### Crystals that contain zinc: volume per atom, formation energy and density

We compute the volume per atom, formation energy and density of 7 crystals that contain zinc with PET-OMat-S, using UPET 0.3.1, and collect the results in the table. Unlike the other columns, the mean atomic mass depends only on the formula.

<table>
<tr><th>crystal</th><th>mean atomic mass (u)</th><th>volume per atom (Å³)</th><th>formation energy (eV/atom)</th><th>density (g/cm³)</th></tr>
<tr><td>ZnCu2SiS4 (Pmn2_1)</td><td>43.60</td><td>18.3</td><td>-0.558</td><td>3.946</td></tr>
<tr><td>CdZnS2 (P-6m2)</td><td>60.48</td><td>22.7</td><td>-0.539</td><td>4.417</td></tr>
<tr><td>Mg4Zn3CdTe8 (R3m)</td><td>89.16</td><td>32.9</td><td>-0.662</td><td>4.504</td></tr>
<tr><td>ZnCd2SeS2 (Imm2)</td><td>72.22</td><td>25.2</td><td>-0.679</td><td>4.758</td></tr>
<tr><td>Zn3SnS4 (P4/mmm)</td><td>55.39</td><td>18.8</td><td>-0.414</td><td>4.884</td></tr>
<tr><td>MnZn3 (R-3m)</td><td>62.77</td><td>14.4</td><td>0.066</td><td>7.260</td></tr>
<tr><td>Zn4CdFeAu2 (R-3m)</td><td>102.96</td><td>15.9</td><td>-0.030</td><td>10.746</td></tr>
</table>

The table places Mg4Zn3CdTe8 at the top in volume per atom, with 32.9 Å³, and MnZn3 at the bottom, with 14.4 Å³. A larger volume per atom tends to go with a lower formation energy in this set. An exception is CdZnS2, whose volume per atom of 22.7 Å³ is larger than that of ZnCu2SiS4 (18.3 Å³), while its formation energy, -0.539 eV/atom, is higher than that of ZnCu2SiS4, -0.558 eV/atom.